Computed maximum gap near the Fermi level and change in volume per atom of point defects in crystals that contain silver

Here are 7 point defects in crystals that contain silver. For each one we give the maximum gap near the Fermi level and change in volume per atom, calculated with PBEsol in GPAW 26.7.0.

| crystal | crystal structure | defect | max. gap near the Fermi level (eV) | change in volume (%) |
|---|---|---|---|---|
| Na2In3AgS6 | C2/m | Sb-doped, cell of 36 atoms | 0.416 | 2.5 |
| LiAgCl2 | R3m | Te-doped, cell of 28 atoms | 1.866 | 1.9 |
| Cu3AgBr2Cl2 | Pm | 25% Te | 0.244 | 1.1 |
| GaAgTe2 | I-42d | Cd-doped, cell of 32 atoms | 0.283 | 0.7 |
| TaCu2AgSe4 | P-42m | Sn-doped, cell of 32 atoms | 1.189 | 0.1 |
| LiAgP2S6 | C2 | 16.7% As | 0.460 | -0.7 |
| InAgO2 | R-3m | 25% Mg | 0.965 | -4.3 |

In this table, the maximum gap near the Fermi level and the change in volume per atom show no clear relation. The maximum gap near the Fermi level spans a range from 0.244 eV for Cu3AgBr2Cl2 with 25% Te to 1.866 eV for Te-doped LiAgCl2.